## Calculated volume per atom and elastic constant C44 of crystals that contain aluminium

The table holds calculated volume per atom and elastic constant C44 of 12 crystals that contain aluminium. Method: MACE-MPA-0+D3(BJ). Program: MACE.

| crystal | volume per atom (Å³) | C44 (GPa) |
|---|---|---|
| AlAgPt3O8 (R3m) | 11.8 | 4.6 |
| AlInTe2 (P-6m2) | 32.8 | 9.1 |
| Al2GaInSe6 (P-6m2) | 24.1 | 21.6 |
| Al6GaSb7 (R3m) | 28.9 | 22.4 |
| Al2GaInSb4 (P-42m) | 30.2 | 32.0 |
| AlGa4P5 (I-4m2) | 20.2 | 53.2 |
| Al3AsP2 (I-4m2) | 20.9 | 59.0 |
| YAlO3 (R32) | 11.5 | 74.0 |
| Ce2AlGaO6 (R-3) | 11.2 | 74.2 |
| LuAl2GaO6 (R3) | 9.9 | 94.1 |
| ScAlO3 (R-3) | 10.1 | 102.9 |
| LaYAl2O6 (P4/mmm) | 10.5 | 140.9 |

The volume per atom is largest for AlInTe2 (32.8 Å³) and smallest for LuAl2GaO6 (9.9 Å³). Sorted by elastic constant C44, the crystals show a mostly falling volume per atom. A crystal with a higher elastic constant C44 usually has a smaller volume per atom. Al2GaInSb4 does not follow this. Its elastic constant C44 is higher than that of AlAgPt3O8, 32.0 GPa against 4.6 GPa. Yet its volume per atom is larger: 30.2 Å³ against 11.8 Å³. 6 crystals contain oxygen. Their mean volume per atom is 10.8 Å³. For the others it is 26.2 Å³. The calculations say nothing about whether each crystal can be made. Some of them exist only on paper.